# Computed minimum direct gaps of crystals that contain oxygen

For 8 crystals that contain oxygen, the table reports the minimum direct gaps. These are calculated values: VASP was used with optB86b-vdW+U throughout. All crystal structures in this set come from an earlier relaxation with PBEsol. The mean atomic mass in the table is not a result of the calculations. It follows directly from the chemical formula.

```
crystal,structure,mean atomic mass (u),minimum direct gap (eV)
Zr2HfO6,P-3m1,50.8,3.8
Mg2ZrTiO6,R3,28.4,3.7
TaSbO5,Cmcm,54.7,2.5
BaSrTi2O6,Fm-3m,41.7,2.4
TaNbO5,P2_1/m,50.6,2.2
TaVO5,P4/nmm,44.6,2.1
Li4TaV2BiO12,R3,35.6,1.7
Li2WPbO6,P4/m,50.1,0.3
```

Of all crystals in the table, Zr2HfO6 has the largest minimum direct gap (3.8 eV) and Li2WPbO6 the smallest (0.3 eV). There is no clear connection between the mean atomic mass and the minimum direct gap among these crystals.